This table lists the Debye temperature, elastic constant C12, formation energy and shear modulus of 9 crystals of space group R-3m, calculated with PET-OMAD-S in UPET 0.3.1.

| crystal | elastic Debye temperature (K) | C12 (GPa) | formation energy (eV/atom) | shear modulus (GPa) |
|---|---|---|---|---|
| Cu3AgRu4 | 371.9 | 229 | 0.393 | 76.3 |
| AuPt | 184.4 | 189 | 0.035 | 38.5 |
| TaNbAs2 | 250.7 | 115 | -0.153 | 37.4 |
| Ga2TeS | 213.2 | 51 | -0.283 | 18.2 |
| Ge3SnSe2S6 | 314.1 | 27 | -0.286 | 31.5 |
| Al2PN | 580.8 | 159 | -0.557 | 54.3 |
| Sr2HN | 411.5 | 26 | -0.710 | 47.1 |
| GaAlN2 | 834.0 | 134 | -0.767 | 159.8 |
| ZrMoN2 | 481.1 | 265 | -1.132 | 83.4 |

On the whole, a higher formation energy goes along with a lower Debye temperature in this table. Cu3AgRu4 and Ga2TeS go against the trend. With 0.393 eV/atom against -0.283 eV/atom, Cu3AgRu4 has the higher formation energy, yet its Debye temperature of 371.9 K is higher than the 213.2 K of Ga2TeS. The mean formation energy is -0.791 eV/atom across the 4 crystals that contain nitrogen, compared with -0.059 eV/atom across the others.